### Maximum shift of a host atom, defect formation energy and outward shift of the neighbours for a set of point defects in crystals that contain antimony

For 11 point defects in crystals that contain antimony, the maximum shift of a host atom, defect formation energy and outward shift of the neighbours were calculated with SevenNet-0, using SevenNet 0.13.0, and are collected in the table below.

```json
[
  {"crystal": "In4Sb3As", "crystal structure": "P-43m", "defect": "As-on-Sb antisite, cell of 32 atoms", "max. shift of a host atom (Å)": 0.130, "defect formation energy (eV)": -0.19, "mean outward shift of neighbours (Å)": -0.1},
  {"crystal": "GaSb", "crystal structure": "I-4m2", "defect": "Sb-on-Ga antisite, cell of 32 atoms", "max. shift of a host atom (Å)": 0.383, "defect formation energy (eV)": 0.08, "mean outward shift of neighbours (Å)": 0.1},
  {"crystal": "In3SbAsP", "crystal structure": "Pm", "defect": "P-on-As antisite (site 2 of 2), cell of 24 atoms", "max. shift of a host atom (Å)": 0.072, "defect formation energy (eV)": 0.13, "mean outward shift of neighbours (Å)": -0.1},
  {"crystal": "BiSbTe3", "crystal structure": "–", "defect": "Sb-on-Bi antisite, sheet, cell of 20 atoms", "max. shift of a host atom (Å)": 0.086, "defect formation energy (eV)": 0.29, "mean outward shift of neighbours (Å)": 0.0},
  {"crystal": "CaGa2Sb2", "crystal structure": "R-3m", "defect": "Ga vacancy, cell of 34 atoms", "max. shift of a host atom (Å)": 0.522, "defect formation energy (eV)": 0.91, "mean outward shift of neighbours (Å)": -0.3},
  {"crystal": "ZrCoSb", "crystal structure": "half-Heusler", "defect": "Co-on-Sb antisite, cell of 24 atoms", "max. shift of a host atom (Å)": 0.241, "defect formation energy (eV)": 1.97, "mean outward shift of neighbours (Å)": 0.0},
  {"crystal": "Al2In4Sb3P3", "crystal structure": "P3m1", "defect": "P vacancy (site 2 of 3), cell of 35 atoms", "max. shift of a host atom (Å)": 0.672, "defect formation energy (eV)": 1.99, "mean outward shift of neighbours (Å)": -0.4},
  {"crystal": "AlGa2Sb2P", "crystal structure": "P3m1", "defect": "Sb vacancy (next to 3 Al and 1 Ga), cell of 23 atoms", "max. shift of a host atom (Å)": 0.620, "defect formation energy (eV)": 2.19, "mean outward shift of neighbours (Å)": -0.5},
  {"crystal": "Al6Sb2As3P", "crystal structure": "Pmm2", "defect": "Sb vacancy (site 1 of 2), cell of 23 atoms", "max. shift of a host atom (Å)": 0.701, "defect formation energy (eV)": 2.28, "mean outward shift of neighbours (Å)": -0.6},
  {"crystal": "Ga6SbAs5", "crystal structure": "P31m", "defect": "As vacancy (site 1 of 2), cell of 35 atoms", "max. shift of a host atom (Å)": 0.514, "defect formation energy (eV)": 2.32, "mean outward shift of neighbours (Å)": -0.4},
  {"crystal": "Rb2Ca2SbAs", "crystal structure": "P4mm", "defect": "Ca vacancy, +1.5% biaxial strain in the (001) plane, cell of 23 atoms", "max. shift of a host atom (Å)": 0.407, "defect formation energy (eV)": 2.34, "mean outward shift of neighbours (Å)": 0.1}
]
```

The maximum shift of a host atom mostly runs against the outward shift of the neighbours: crystals with a larger outward shift of the neighbours generally show a smaller maximum shift of a host atom. The trend does not hold for the Sb-on-Ga antisite in GaSb and the P-on-As antisite in In3SbAsP. Although the Sb-on-Ga antisite in GaSb has the larger outward shift of the neighbours, 0.1 Å compared with −0.1 Å, its maximum shift of a host atom of 0.383 Å is larger than that of the P-on-As antisite in In3SbAsP, 0.072 Å. The comparison of the Ca vacancy in Rb2Ca2SbAs with the As-on-Sb antisite in In4Sb3As shows the same kind of departure. Although the Ca vacancy in Rb2Ca2SbAs has a larger outward shift of the neighbours than the As-on-Sb antisite in In4Sb3As (0.1 Å versus −0.1 Å), its maximum shift of a host atom is larger, 0.407 Å as opposed to 0.130 Å.

All defects are taken as neutral. Their energies refer to atoms exchanged with the pure elements.